The following table gives mean nearest-neighbour distance and density for 9 crystals of space group R-3m that contain magnesium, as calculated by MACE 0.3.16 at the MACE-MPA-0 level. The mean atomic mass listed for each crystal follows directly from its formula.

<table>
<tr><th>crystal</th><th>mean nearest-neighbour distance (Å)</th><th>mean atomic mass (u)</th><th>density (g/cm³)</th></tr>
<tr><td>Mg2ZnPt3</td><td>2.6593</td><td>116.54</td><td>11.472</td></tr>
<tr><td>Mg2Pt3O8</td><td>2.0554</td><td>58.60</td><td>8.089</td></tr>
<tr><td>MgPdO2</td><td>2.1680</td><td>40.68</td><td>6.234</td></tr>
<tr><td>MgIn</td><td>3.1080</td><td>69.56</td><td>4.815</td></tr>
<tr><td>MgNi4O8</td><td>1.9043</td><td>29.77</td><td>4.776</td></tr>
<tr><td>Mg6HgS7</td><td>2.6185</td><td>40.77</td><td>3.662</td></tr>
<tr><td>MgSiP2</td><td>2.4909</td><td>28.58</td><td>2.863</td></tr>
<tr><td>CaMgS2</td><td>2.6987</td><td>32.13</td><td>2.607</td></tr>
<tr><td>Mg</td><td>3.1762</td><td>24.30</td><td>1.770</td></tr>
</table>

The data show a general tendency for density to increase as mean atomic mass increases. One exception: mean atomic mass is 69.56 u for MgIn and 58.60 u for Mg2Pt3O8, while density is 4.815 g/cm³ for MgIn and 8.089 g/cm³ for Mg2Pt3O8, so the density of MgIn is lower despite its higher mean atomic mass. Volume per atom: 23.989 Å³ for MgIn, 12.031 Å³ for Mg2Pt3O8. This difference outweighs the heavier atoms of MgIn, which is therefore the less dense crystal.